### Computed values for point defects in crystals that contain iodine: distance to the site's neighbours and maximum gap near the Fermi level

Here is what I got for 10 point defects in crystals that contain iodine. The table lists their distance to the site's neighbours and maximum gap near the Fermi level, all calculated with PBEsol in GPAW 26.7.0.

```
crystal  crystal structure                      defect  mean distance to neighbours (Å)  max. gap near the Fermi level (eV)
RbI              CsCl type  Ba-doped, cell of 32 atoms                             3.64                                 3.4
BaIF                P4/nmm                     12.5% S                             3.87                                 3.3
CsRbIBr             P4/mmm   S-doped, cell of 32 atoms                             3.60                                 3.0
BaI2                 P-62m  Br-doped, cell of 27 atoms                             3.29                                 2.8
CdI2                     –              4.17% S, sheet                             2.58                                 2.3
TlPbI3                Cmcm                    8.33% Se                             2.92                                 1.9
GaCuI4                 I-4  Cd-doped, cell of 30 atoms                             2.79                                 1.3
Zn2PI                  R3m   S-doped, cell of 28 atoms                             2.37                                 1.0
CdHgPI                Pmm2                      25% Al                             2.36                                 0.8
ScTeI                    –               25% Sb, sheet                             2.86                                 0.5
```

Ba-doped RbI has the largest maximum gap near the Fermi level in the table at 3.4 eV, and ScTeI with 25% Sb has the smallest maximum gap near the Fermi level at 0.5 eV. As a rough trend, the entries with a larger distance to the site's neighbours also have a larger maximum gap near the Fermi level. I'd point to ScTeI with 25% Sb and CdI2 with 4.17% S as one exception. The distance to the site's neighbours is 2.86 Å for ScTeI with 25% Sb and 2.58 Å for CdI2 with 4.17% S, while the maximum gap near the Fermi level is 0.5 eV for ScTeI with 25% Sb and 2.3 eV for CdI2 with 4.17% S, so the maximum gap near the Fermi level of ScTeI with 25% Sb is smaller despite its larger distance to the site's neighbours.